## Elastic constant C11 and density of states near the Fermi level of crystals that contain platinum, a worked exercise

The table below lists the elastic constant C11 and density of states near the Fermi level of 9 crystals that contain platinum, all calculated with PBEsol in VASP 6.6.1.

| crystal | structure | C11 (GPa) | DOS within 0.2 eV of the Fermi level (states/eV per atom) |
|---|---|---|---|
| PtBi2 | I4/mmm | 96.3 | 0.45 |
| TiAlCoPt | P4mm | 211.7 | 0.87 |
| AlCuPt2 | P3m1 | 323.2 | 0.38 |
| TiPt3 | Cu3Au type | 388.1 | 0.42 |
| SrPt2 | cubic Laves | 200.1 | 0.68 |
| Pt5Mo | P-62m | 447.2 | 1.18 |
| PtSe | rock salt | 298.5 | 0.51 |
| Al4CuPt | P4/mmm | 178.2 | 0.36 |
| Cu2Pt | cubic Laves | 277.5 | 0.34 |

Of all the crystals listed, Pt5Mo has the highest density of states near the Fermi level (1.18 states/eV per atom) and Cu2Pt the lowest (0.34 states/eV per atom). The elastic constant C11 does not follow the density of states near the Fermi level in any obvious way here. If we group together the 3 crystals that contain copper, their densities of states near the Fermi level average 0.36 states/eV per atom. The other crystals average 0.69 states/eV per atom.